Using GPAW at the PBE level, the defect formation energy, maximum shift of a host atom and outward shift of the neighbours were worked out for 8 point defects in crystals that contain germanium, as the table shows.

| crystal | crystal structure | defect | defect formation energy (eV) | max. shift of a host atom (Å) | mean outward shift of neighbours (Å) |
|---|---|---|---|---|---|
| Ge7Sn | Pmm2 | Sn vacancy, cell of 31 atoms | 2.18 | 0.6 | -0.43 |
| Si9Ge5 | C2 | Ge vacancy (site 2 of 3), cell of 27 atoms | 3.53 | 0.6 | -0.39 |
| SiGe3 | R-3m | Ge vacancy (site 3 of 3), cell of 31 atoms | 2.19 | 0.4 | -0.19 |
| SiGe2 | P3m1 | Si vacancy (site 2 of 2), cell of 23 atoms | 2.23 | 0.4 | -0.12 |
| Si7Ge3 | C2 | Si vacancy (site 3 of 4), cell of 29 atoms | 3.23 | 0.3 | -0.22 |
| WSiGe | I4mm | W vacancy, −1% biaxial strain in the (001) plane, cell of 26 atoms | 2.04 | 0.1 | -0.03 |
| SiGe5N8 | Pm | Si-on-Ge antisite (site 5 of 5), cell of 28 atoms | -2.19 | 0.1 | -0.09 |
| SnGeSiC | P3m1 | Si-on-Ge antisite, cell of 36 atoms | -0.10 | 0.0 | -0.03 |

Where the outward shift of the neighbours was larger, the maximum shift of a host atom was usually smaller. One exception was the Si vacancy in SiGe2 compared with the Si vacancy in Si7Ge3. Its outward shift of the neighbours was larger, at -0.12 Å versus -0.22 Å, but its maximum shift of a host atom, at 0.4 Å, was larger than the 0.3 Å of the Si vacancy in Si7Ge3. The energies given were for neutral defects, measured against the pure elements as the source and sink of atoms.